For this table we took 6 crystals of four elements and ran PBE+U calculations in VASP 6.6.1 to get their band gap on the k-point mesh and volume per atom. A gap below 0.1 eV counts as zero.

| crystal | structure | gap on the k-point mesh (eV) | volume per atom (Å³) |
|---|---|---|---|
| NaCrP2O7 | P2_1 | 2.89 | 12.34 |
| GdFe8AsP4 | Pmmn | 0.00 | 12.55 |
| SrV2MnO7 | P2_1 | 0.57 | 14.64 |
| Na2TaMn3O8 | P6_3mc | 0.00 | 11.94 |
| Na4Cr3FeO8 | C2 | 2.64 | 10.79 |
| GaTlNi2O5 | Cmcm | 0.50 | 12.58 |

Knowing the volume per atom of a crystal in this set told us little about its band gap on the k-point mesh.